The table below lists the layer spacing, density of states near the Fermi level, work function and energy above the bulk of 6 sheets that contain titanium, as I calculated them with LDA in SIESTA 5.4.2.

| crystal | form | layer spacing (Å) | DOS within 0.2 eV of the Fermi level (states/eV per atom) | work function (eV) | energy above the bulk (J/m²) |
|---|---|---|---|---|---|
| TiBrO | 2 layers | 7.7190 | 0.47 | 4.81 | 0.33 |
| TiSnSe4 | 3 layers | 5.8726 | 0.32 | 6.00 | 0.27 |
| HfTiTe2Se2 | 2 layers | 6.3011 | 0.27 | 5.19 | 0.36 |
| TiSe2 | 2 layers | 5.8688 | 0.27 | 5.62 | 0.40 |
| TiSnSe2S2 | 2 layers | 5.7767 | 0.26 | 6.04 | 0.34 |
| TiS2 | 5 layers | 5.4526 | 0.21 | 5.91 | 0.43 |

Where the density of states near the Fermi level is higher, the energy above the bulk tends to be lower. One deviation concerns TiSe2 and TiSnSe2S2: with 0.27 states/eV per atom against 0.26 states/eV per atom, TiSe2 has the higher density of states near the Fermi level, yet its energy above the bulk, 0.40 J/m², is higher than the 0.34 J/m² of TiSnSe2S2. The energy above the bulk ranges from 0.27 J/m² for TiSnSe4 to 0.43 J/m² for TiS2.